# Tabulated mean nearest-neighbour distance and maximum zone-centre phonon frequency without LO shift of crystals of space group C2/c

The table below lists the mean nearest-neighbour distance and maximum zone-centre phonon frequency without LO shift of 7 crystals of space group C2/c, as calculated with PET-OMat-S in UPET 0.3.1.

```
crystal,mean nearest-neighbour distance (Å),"max. phonon at Γ, no LO shift (cm⁻¹)"
NaLiC2,1.8189,1873
HfSiGe,2.6826,320
LaTaO4,1.9970,777
Sr2MnO3,2.1878,571
V2S5,2.1896,329
Cs3GaP2,2.8883,462
KNiS2,2.4396,355
```

The mean nearest-neighbour distance tends to decrease as the maximum zone-centre phonon frequency without LO shift increases. Crystals whose maximum zone-centre phonon frequency without LO shift is higher mostly show a smaller mean nearest-neighbour distance. This does not hold for Cs3GaP2 and V2S5. The maximum zone-centre phonon frequency without LO shift is 462 cm⁻¹ for Cs3GaP2 and 329 cm⁻¹ for V2S5, whereas the mean nearest-neighbour distance is 2.8883 Å for Cs3GaP2 and 2.1896 Å for V2S5, so that the mean nearest-neighbour distance of Cs3GaP2 is larger. The maximum zone-centre phonon frequency without LO shift ranges from 320 cm⁻¹ for HfSiGe to 1873 cm⁻¹ for NaLiC2.